## Table of elastic constant C44, elastic constant C33, minimum optical phonon frequency and shear modulus for crystals that contain oxygen

The elastic constant C44, elastic constant C33, minimum optical phonon frequency and shear modulus of 9 crystals that contain oxygen are collected here. Each value is the result of a calculation with PET-MAD-S 1.6 in UPET.

| crystal | structure | C44 (GPa) | C33 (GPa) | min. optical phonon at Γ (cm⁻¹) | shear modulus (GPa) |
|---|---|---|---|---|---|
| Li2TiWO6 | P4/m | 67.75 | 453 | -234.18 | 97.5 |
| Li2HfWO6 | P4/m | 55.55 | 475 | -252.38 | 88.8 |
| Ga2O3 | R-3c | 82.19 | 362 | 157.68 | 99.5 |
| Zr2N2O | I4/mmm | 18.20 | 264 | 159.54 | 38.7 |
| HfCu2WO6 | R-3 | 92.36 | 252 | 87.43 | 72.2 |
| K2TaBiO6 | P4/mmm | 83.96 | 333 | -155.27 | 108.4 |
| Li2WSiO6 | P4/m | 108.77 | 474 | -206.74 | 133.1 |
| ZrO2 | P4_2/nmc | 24.84 | 292 | 68.07 | 68.7 |
| CoPtSeO | R3m | 53.79 | 542 | 105.28 | 63.9 |

Among these crystals, Li2WSiO6 has the highest shear modulus (133.1 GPa) and Zr2N2O the lowest shear modulus (38.7 GPa). Crystals with a higher elastic constant C44 tend to have a higher shear modulus as well. Not every crystal fits. HfCu2WO6 has the higher elastic constant C44 (92.36 GPa, against 67.75 GPa for Li2TiWO6) but the lower shear modulus (72.2 GPa, against 97.5 GPa). The 3 crystals that contain lithium have a mean shear modulus of 106.5 GPa. For the others, the mean is 75.2 GPa. Read a negative frequency in the table as an imaginary one. Its presence means this form of the structure is not stable. Calculations of this kind do not show whether all of these crystals can be made. Some of them exist only on paper.